**Change in volume per atom, maximum gap near the Fermi level and distance to the site's neighbours for titanium-doped crystals**

Below are the change in volume per atom, maximum gap near the Fermi level and distance to the site's neighbours of 13 titanium-doped crystals, each obtained from a PBEsol calculation in the unnamed plane-wave code.

```
crystal,crystal structure,defect,change in volume (%),max. gap near the Fermi level (eV),mean distance to neighbours (Å)
LaCO,C2/m,"Ti-doped, cell of 24 atoms",-7.076,2.3,1.992
YSc4InN6,Cm,"Ti-doped, cell of 24 atoms",-1.615,0.5,2.178
Hf3N2O3,Cmcm,"Ti-doped, cell of 32 atoms",-1.541,2.5,2.027
In2Ag3BiO6,C2/m,"Ti-doped, cell of 36 atoms",-1.400,1.8,2.004
AlBiO3,R3c,"Ti-doped, cell of 40 atoms",-1.380,2.5,2.156
Cu2ZnSnS4,I-42m,"Ti-doped, cell of 40 atoms",-1.181,0.4,2.298
Hf3N4,I-43d,"Ti-doped, cell of 28 atoms",-1.174,0.8,2.263
CaF2,fluorite,"Ti-doped, cell of 48 atoms",-1.079,6.0,2.265
GaIn3P4,Amm2,"Ti-doped, cell of 32 atoms",-0.859,0.8,2.395
ZrO2,Pca2_1,"Ti-doped, cell of 48 atoms",-0.811,3.0,2.083
BiVO4,I4_1/amd,"Ti-doped, cell of 36 atoms",-0.454,2.2,1.813
GaAlSb2,R3m,"Ti-doped, cell of 28 atoms",0.598,0.4,2.687
LuVO4,I4_1/a,"Ti-doped, cell of 24 atoms",0.768,2.4,1.830
```

Range of the change in volume per atom: from -7.076 % for Ti-doped LaCO to 0.768 % for Ti-doped LuVO4. The distance to the site's neighbours and the change in volume per atom show no consistent connection here. Ti-doped LaCO and Ti-doped In2Ag3BiO6 have nearly the same distance to the site's neighbours (1.992 Å and 2.004 Å) but clearly different change in volume per atom (-7.076 % and -1.400 %).